**Maximum atomic spin moment, distance to the site's neighbours and maximum gap near the Fermi level computed for point defects in crystals that contain oxygen**

This table lists the maximum atomic spin moment, distance to the site's neighbours and maximum gap near the Fermi level of 9 point defects in crystals that contain oxygen, calculated with r2SCAN+rVV10 in the unnamed code.

```
crystal	crystal structure	defect	max. spin moment of an atom (μB)	mean distance to neighbours (Å)	max. gap near the Fermi level (eV)
BaNiO2	Cmcm	12.5% Al	0.523	1.8460	0.392
Bi2SeO2	I4/mmm	Fe-doped, cell of 25 atoms	3.849	1.9800	0.475
NiMoO4	P2/c	Ga-doped, cell of 24 atoms	1.591	1.9821	1.192
GeO2	P4_12_12	Co-doped, cell of 24 atoms	3.138	1.7794	1.468
PbTiO3	P4mm	Mn-doped, cell of 40 atoms	2.476	1.8862	1.509
ScTaO4	P2/c	25% Ir	0.925	1.9702	1.983
TiSi2O6	C222	Ta-doped, cell of 36 atoms	0.250	1.9008	3.131
CaWO4	I4_1/a	Bi-doped, cell of 48 atoms	0.178	2.4371	3.830
Ca2SiO4	I4/mmm	H-doped, cell of 35 atoms	0.106	1.8345	4.388
```

H-doped Ca2SiO4 shows the largest maximum gap near the Fermi level in the set, 4.388 eV, while BaNiO2 with 12.5% Al shows the smallest, 0.392 eV. The maximum atomic spin moment and the maximum gap near the Fermi level broadly move in opposite directions: where the maximum atomic spin moment is larger, the maximum gap near the Fermi level is usually smaller. The tendency does not hold for Co-doped GeO2 and BaNiO2 with 12.5% Al. Although the maximum atomic spin moment of Co-doped GeO2 is larger (3.138 μB compared with 0.523 μB), its maximum gap near the Fermi level, 1.468 eV, is larger than that of BaNiO2 with 12.5% Al, 0.392 eV.